# Antimony-doped crystals that contain sulfur: substitution energy and distance to the site's neighbours

For each of 9 antimony-doped crystals that contain sulfur, the table gives substitution energy and distance to the site's neighbours. Values are results of SevenNet-0 calculations carried out with SevenNet 0.13.0.

```
crystal     crystal structure                      defect  substitution energy (eV)  mean distance to neighbours (Å)
BaAg2SnS4                I222  Sb-doped, cell of 32 atoms                       0.8                            2.488
Zn6SeS5                  P3m1  Sb-doped, cell of 48 atoms                       2.6                            2.544
Cu2GeS3                  Imm2  Sb-doped, cell of 30 atoms                       1.4                            2.559
FeCu2SnS4                Fmm2  Sb-doped, cell of 32 atoms                       0.7                            2.588
Sn4SeS7                   R3m  Sb-doped, cell of 24 atoms                       0.7                            2.602
MgZn2HgS4                P3m1  Sb-doped, cell of 32 atoms                       1.4                            2.670
Re3MoTe4S4                R3m  Sb-doped, cell of 48 atoms                       2.5                            2.689
CdS                 NiAs type  Sb-doped, cell of 36 atoms                       0.9                            2.786
Pb2SeS                   R-3m  Sb-doped, cell of 28 atoms                       1.4                            3.140
```

Of the crystals listed, Sb-doped Pb2SeS has the largest distance to the site's neighbours, at 3.140 Å, and Sb-doped BaAg2SnS4 the smallest, at 2.488 Å. The substitution energy and the distance to the site's neighbours show no consistent trend with respect to each other here. For the 3 crystals in the table that contain tin, the distance to the site's neighbours averages 2.559 Å. The remaining crystals average 2.731 Å. All defects are treated as neutral, with energies for atoms exchanged with the pure elements.